Table of maximum gap near the Fermi level and defect formation energy for point defects in crystals that contain gallium

This table holds calculated maximum gap near the Fermi level and defect formation energy for 9 point defects in crystals that contain gallium, obtained with PBE+D3(BJ) in VASP.

| crystal | crystal structure | defect | max. gap near the Fermi level (eV) | defect formation energy (eV) |
|---|---|---|---|---|
| Ga2SeS | P-6m2 | Se-on-S antisite, cell of 72 atoms | 1.00 | 0.279 |
| GaInS2 | R3m | Ga-on-In antisite, cell of 28 atoms | 0.98 | -0.407 |
| Ga4Se3S | P3m1 | S-on-Se antisite (site 2 of 3), cell of 32 atoms | 0.93 | -0.326 |
| Ga3InS4 | P3m1 | S vacancy (site 4 of 4), cell of 31 atoms | 0.82 | 1.887 |
| GaSe | R3m | Se vacancy (site 2 of 2), cell of 51 atoms | 0.65 | 2.718 |
| Ga7InSe8 | P3m1 | In-on-Ga antisite (site 7 of 7), cell of 48 atoms | 0.64 | 0.237 |
| Ga3InSe4 | P3m1 | Se interstitial, cell of 33 atoms | 0.40 | 0.477 |
| GaIn3TeSe3 | P3m1 | Se interstitial, cell of 33 atoms | 0.36 | 1.396 |
| Ga2In2TeSe3 | Cm | In-on-Ga antisite (next to 1 Ga and 3 Se), +1% biaxial strain in the (100) plane, cell of 32 atoms | 0.20 | -0.009 |

The values showed no evident connection between maximum gap near the Fermi level and defect formation energy. Averaged over the 4 crystals that contain sulfur, the maximum gap near the Fermi level was 0.93 eV, compared with 0.45 eV for the others. A close match in maximum gap near the Fermi level between the Se vacancy in GaSe and the In-on-Ga antisite in Ga7InSe8, 0.65 eV and 0.64 eV, did not carry over to the defect formation energy, which was 2.718 eV and 0.237 eV. Energies were computed for neutral defects, with the pure elements as the reference for exchanged atoms.